## The minimum direct gaps of crystals that contain tellurium

For 17 crystals that contain tellurium, we collect here the minimum direct gaps as calculated with LDA using GPAW. Before these calculations, all structures were relaxed with PBEsol. The mean atomic mass is not a calculated result but follows directly from the chemical formula.

```
crystal       structure  minimum direct gap (eV)  mean atomic mass (u)
Pb8Te7S            Pmmm                     0.43                 161.4
Hg2TeSe              P2                     0.50                 151.9
Pb3TeSe2           Immm                     0.15                 151.2
AlCd2AuTe4        I-42m                     0.28                 119.9
GeSnTe2            R-3m                     0.20                 111.6
ZnCdTe2            P3m1                     0.59                 108.2
LiBiTeSe         Pmn2_1                     1.00                 105.6
AlCd2CuTe4        I-42m                     0.69                 103.2
Zn2Cd2Te2SeS       Amm2                     0.34                  90.2
Zn3BeTe4           P3m1                     1.51                  89.4
Mg3CdTe4           Amm2                     1.59                  87.0
BaCuTeF          P4/nmm                     0.85                  86.9
MgCdTeS            P3m1                     0.44                  74.1
Ba2MgTeO6         Fm-3m                     1.95                  52.3
CdTeO4           Pmn2_1                     1.05                  50.7
ZrTeO4             Cmmm                     1.65                  47.1
TiTeO4             Cmmm                     0.90                  39.9
```

Of all entries, Ba2MgTeO6 shows the largest minimum direct gap, 1.95 eV, and Pb3TeSe2 the smallest, 0.15 eV. In this set the mean atomic mass and the minimum direct gap pull in opposite directions: where the mean atomic mass is higher, the minimum direct gap is mostly smaller.

LiBiTeSe does not fit this tendency: its mean atomic mass is higher than that of MgCdTeS (105.6 u against 74.1 u), yet its minimum direct gap is larger (1.00 eV against 0.44 eV). We see a further exception when comparing Mg3CdTe4 with TiTeO4. The mean atomic mass is higher for Mg3CdTe4 than for TiTeO4 (87.0 u and 39.9 u), whereas the minimum direct gap of Mg3CdTe4, 1.59 eV, is larger than the 0.90 eV of TiTeO4. Not all of these crystals need be possible to make, and calculations of this kind cannot settle the question. Some exist only on paper.